Table: minimum direct gap, ionisation energy and electron affinity for films that contain arsenic

This table lists the minimum direct gap, ionisation energy and electron affinity of 8 films that contain arsenic. All values were calculated with HSE06 in VASP. Before these calculations, each structure was relaxed with PBEsol.

```
crystal,crystal structure,film,minimum direct gap (eV),ionisation energy (eV),electron affinity (eV)
CaCd2As2(11-20),P-3m1,8.7 Å,1.069,4.519,3.449
Ga3Sb2As(100),Imm2,8.4 Å,1.518,5.051,3.683
AlGaSbAs(11-20),R3m,6.3 Å,0.787,5.311,4.719
AlIn2SbAs2(11-20),P3m1,8.6 Å,1.707,5.329,3.728
Al5SbAs4(100),I-4m2,6.1 Å,0.867,5.334,4.942
Al3Sb2As(11-20),P3m1,8.5 Å,1.712,5.428,4.038
Al4As3P(10-10),–,"14 Å, P at the surface",2.444,5.945,3.671
Al5As3P2(100),I-4m2,7.9 Å,2.346,5.964,4.121
```

Start with the extremes. Al5As3P2(100) has the highest ionisation energy in the table, at 5.964 eV. CaCd2As2(11-20) has the lowest, at 4.519 eV. A rough rule holds in this set. A larger minimum direct gap tends to come with a higher ionisation energy. Treat it as a tendency only. The trend does not hold for every pair. Compare CaCd2As2(11-20) with AlGaSbAs(11-20). The minimum direct gap of CaCd2As2(11-20) is 1.069 eV, that of AlGaSbAs(11-20) is 0.787 eV. But the ionisation energy of CaCd2As2(11-20) is lower, at 4.519 eV against 5.311 eV.